Density, mean nearest-neighbour distance and formation energy of crystals of space group I4/mmm that contain carbon

The density, mean nearest-neighbour distance and formation energy shown here were calculated for 11 crystals of space group I4/mmm that contain carbon with MACE at the MACE-MPA-0 level. Mean atomic masses are taken from the formulas, not from the calculations.

```json
[
  {"crystal": "Pd2BC2", "mean atomic mass (u)": 49.53, "density (g/cm³)": 7.67, "mean nearest-neighbour distance (Å)": 1.699, "formation energy (eV/atom)": 0.770},
  {"crystal": "CaC2", "mean atomic mass (u)": 21.37, "density (g/cm³)": 2.17, "mean nearest-neighbour distance (Å)": 1.699, "formation energy (eV/atom)": -0.078},
  {"crystal": "LaC2", "mean atomic mass (u)": 54.31, "density (g/cm³)": 5.25, "mean nearest-neighbour distance (Å)": 1.741, "formation energy (eV/atom)": -0.265},
  {"crystal": "Ta2WC3", "mean atomic mass (u)": 96.96, "density (g/cm³)": 14.71, "mean nearest-neighbour distance (Å)": 2.194, "formation energy (eV/atom)": -0.382},
  {"crystal": "TaV4C5", "mean atomic mass (u)": 44.48, "density (g/cm³)": 7.75, "mean nearest-neighbour distance (Å)": 2.049, "formation energy (eV/atom)": -0.462},
  {"crystal": "LaNi2B2C", "mean atomic mass (u)": 48.32, "density (g/cm³)": 6.80, "mean nearest-neighbour distance (Å)": 1.903, "formation energy (eV/atom)": -0.467},
  {"crystal": "TiTa2C3", "mean atomic mass (u)": 74.30, "density (g/cm³)": 11.38, "mean nearest-neighbour distance (Å)": 2.193, "formation energy (eV/atom)": -0.776},
  {"crystal": "Ti2Nb2C3N", "mean atomic mass (u)": 41.45, "density (g/cm³)": 6.47, "mean nearest-neighbour distance (Å)": 2.181, "formation energy (eV/atom)": -0.936},
  {"crystal": "Ti5C2N3", "mean atomic mass (u)": 30.54, "density (g/cm³)": 5.14, "mean nearest-neighbour distance (Å)": 2.108, "formation energy (eV/atom)": -1.437},
  {"crystal": "Hf5C2N3", "mean atomic mass (u)": 95.85, "density (g/cm³)": 13.28, "mean nearest-neighbour distance (Å)": 2.255, "formation energy (eV/atom)": -1.531},
  {"crystal": "Hf2TiCN2", "mean atomic mass (u)": 74.15, "density (g/cm³)": 10.95, "mean nearest-neighbour distance (Å)": 2.197, "formation energy (eV/atom)": -1.569}
]
```

For most crystals, the higher the formation energy, the smaller the mean nearest-neighbour distance. The trend does not always hold. Ta2WC3 has a higher formation energy than Ti5C2N3 (-0.382 eV/atom against -1.437 eV/atom), yet its mean nearest-neighbour distance is larger: 2.194 Å compared with 2.108 Å. The formation energy ranges from -1.569 eV/atom for Hf2TiCN2 to 0.770 eV/atom for Pd2BC2.